### Crystals of space group I4/mmm: minimum optical phonon frequency and mean nearest-neighbour distance

Using VASP 6.6.1 and the PBEsol method, we computed the minimum optical phonon frequency and mean nearest-neighbour distance for 9 crystals of space group I4/mmm, and the table gathers them in one place.

<table>
<tr><th>crystal</th><th>min. optical phonon at Γ (cm⁻¹)</th><th>mean nearest-neighbour distance (Å)</th></tr>
<tr><td>Ti2Cu</td><td>172.3</td><td>2.671</td></tr>
<tr><td>Mg2CdO3</td><td>131.9</td><td>2.109</td></tr>
<tr><td>V3Ni2</td><td>114.9</td><td>2.489</td></tr>
<tr><td>CeCu2Si2</td><td>86.5</td><td>2.507</td></tr>
<tr><td>Al4Pt</td><td>73.2</td><td>2.732</td></tr>
<tr><td>Y2BiO2</td><td>63.0</td><td>2.471</td></tr>
<tr><td>In3Sn</td><td>49.7</td><td>3.281</td></tr>
<tr><td>V2TlS2</td><td>46.4</td><td>2.539</td></tr>
<tr><td>Y2Ga3N5</td><td>−291.8</td><td>2.031</td></tr>
</table>

The mean nearest-neighbour distance ranges from 2.031 Å for Y2Ga3N5 up to 3.281 Å for In3Sn. There is no evident pattern connecting the mean nearest-neighbour distance with the minimum optical phonon frequency among these crystals. If any phonon frequency in the table is negative, the structure has an imaginary mode. That is enough to say that the crystal is not stable in this form.